Calculated Fermi velocity, lattice parameter a and density for crystals of the Cu3Au type

We use VASP 6.6.1 to calculate, with rSCAN, the Fermi velocity, lattice parameter a and density of 20 crystals of the Cu3Au type. The table collects the results. We obtain the mean atomic mass from the formula alone, not from the calculations.

| crystal | mean Fermi velocity (×10⁵ m/s) | a (Å) | mean atomic mass (u) | density (g/cm³) |
|---|---|---|---|---|
| ScPt3 | 4.018 | 3.984 | 157.5 | 16.553 |
| Ni3Pt | 2.904 | 3.621 | 92.8 | 12.986 |
| Ag3Au | 11.121 | 4.103 | 130.1 | 12.515 |
| Fe3Pt | 3.056 | 3.738 | 90.7 | 11.526 |
| AuHg3 | 10.030 | 4.442 | 199.7 | 15.134 |
| InFe3 | 3.879 | 3.808 | 70.6 | 8.489 |
| Ag3Sb | 11.065 | 4.252 | 111.3 | 9.622 |
| AuSn3 | 9.504 | 4.607 | 138.3 | 9.390 |
| PtRu3 | 6.236 | 3.818 | 124.6 | 14.864 |
| HfRh3 | 4.704 | 3.910 | 121.8 | 13.535 |
| Cu3Au | 9.177 | 3.738 | 96.9 | 12.322 |
| LuPt3 | 4.173 | 4.060 | 190.1 | 18.868 |
| TiPd3 | 2.668 | 3.894 | 91.8 | 10.324 |
| TaCo3 | 2.920 | 3.599 | 89.4 | 12.745 |
| InNi3 | 2.968 | 3.697 | 72.7 | 9.561 |
| Zn3Au | 12.990 | 3.902 | 98.3 | 10.985 |
| InAg3 | 13.028 | 4.185 | 109.6 | 9.936 |
| FeNi3 | 3.742 | 3.509 | 58.0 | 8.917 |
| TiPt3 | 2.765 | 3.923 | 158.3 | 17.407 |
| FePt3 | 4.081 | 3.890 | 160.3 | 18.085 |

Where the lattice parameter a is larger, the mean atomic mass tends to be higher too. The tendency fails for InAg3 against FePt3: the lattice parameter a of InAg3 is larger (4.185 Å versus 3.890 Å), and still its mean atomic mass is lower (109.6 u versus 160.3 u). The 3 crystals that contain nickel have a mean lattice parameter a of 3.609 Å, while the others average 3.991 Å.